## Point defects in crystals that contain mercury: gap between filled and empty levels and maximum atomic spin moment

We calculated the gap between filled and empty levels and maximum atomic spin moment of 6 point defects in crystals that contain mercury with HSEsol, using VASP. The table shows the results. All structures used here had first been relaxed with PBE.

| crystal | crystal structure | defect | gap between filled and empty levels (eV) | max. spin moment of an atom (μB) |
|---|---|---|---|---|
| MnHgTe2 | P-4m2 | Al-doped, cell of 32 atoms | 0.00 | 4.39 |
| Mg3HgO4 | Cmmm | Hg vacancy, cell of 31 atoms | 0.22 | 0.23 |
| CuHgSBr | Pmma | 12.5% Se | 0.29 | 0.23 |
| MgHgS2 | R3m | Mg vacancy, cell of 27 atoms | 0.29 | 0.16 |
| Cs2HgO2 | I4/mmm | Cs vacancy, −2% biaxial strain in the (001) plane, cell of 24 atoms | 0.00 | 0.14 |
| CdHgSeS | R3m | Hg vacancy, cell of 27 atoms | 0.06 | 0.12 |

Taking the 3 crystals that contain sulfur separately, their mean gap between filled and empty levels is 0.21 eV, compared with 0.07 eV for the remaining crystals. For these crystals, knowing the gap between filled and empty levels says little about the maximum atomic spin moment.